Here are the calculated ionisation energy, band gap and electron affinity for 6 films that contain boron, obtained with PBE0@PBE in GPAW. The crystal structures had been relaxed with r2SCAN before these calculations.

| crystal | crystal structure | film | ionisation energy (eV) | band gap (eV) | electron affinity (eV) |
|---|---|---|---|---|---|
| BN(110) | zinc blende | 6.4 Å | 7.88 | 4.4 | 3.45 |
| BPS4(100) | I-4 | 13.2 Å | 6.53 | 3.9 | 2.67 |
| Al2BAsP2(100) | Imm2 | 9.2 Å | 6.31 | 2.3 | 3.97 |
| GaB2As3(100) | Imm2 | 3.6 Å | 6.07 | 2.9 | 3.15 |
| Al2InBP4(11-20) | P3m1 | 5.6 Å | 5.92 | 1.8 | 4.16 |
| B3Sb2As(100) | Imm2 | 7.2 Å | 5.63 | 1.7 | 3.89 |

- The ionisation energy is highest for BN(110) (7.88 eV) and lowest for B3Sb2As(100) (5.63 eV).
- In most cases, the crystal with the higher ionisation energy also has the larger band gap.
- Not every pair follows the tendency. Al2BAsP2(100) has a higher ionisation energy than GaB2As3(100) (6.31 eV against 6.07 eV), yet its band gap of 2.3 eV is smaller than the 2.9 eV of GaB2As3(100).
- Averaged over the 3 crystals that contain arsenic, the ionisation energy is 6.00 eV, against 6.78 eV for the rest.